The table below lists basal-plane lattice thermal conductivity at 300 K, elastic constant C44 and transverse speed of sound for 9 crystals that contain antimony. All values are calculated, using PBEsol in VASP.

\begin{tabular}{lrrrr}
\hline
crystal & structure & basal-plane lattice thermal conductivity at 300 K (W/(m K)) & C44 (GPa) & transverse speed of sound (km/s) \\
\hline
B2SbP & P-4m2 & 212.4 & 127 & 4.7 \\
AlB2Sb3 & I-4m2 & 50.9 & 57 & 3.1 \\
Ga5Sb3P2 & R3m & 16.5 & 32 & 2.7 \\
AlGaSbAs & R3m & 22.7 & 30 & 2.6 \\
Al2InSbAs2 & I-4m2 & 22.6 & 40 & 2.6 \\
BaCaLi2Sb2 & P-3m1 & 2.3 & 30 & 2.6 \\
Al3Ga3Sb5As & P3m1 & 22.4 & 24 & 2.5 \\
GaSb & R-3m & 17.2 & 26 & 2.3 \\
In5Sb3P2 & R3m & 8.7 & 21 & 2.0 \\
\hline
\end{tabular}

For transverse speed of sound, B2SbP is at the top with 4.7 km/s. In5Sb3P2 is at the bottom with 2.0 km/s. Elastic constant C44 and transverse speed of sound tend to go together. Where the elastic constant C44 is higher, the transverse speed of sound is usually higher too. Compare Al2InSbAs2 with Ga5Sb3P2. Al2InSbAs2 has a higher elastic constant C44 (40 GPa against 32 GPa). Its transverse speed of sound, though, is lower: 2.6 km/s against 2.7 km/s.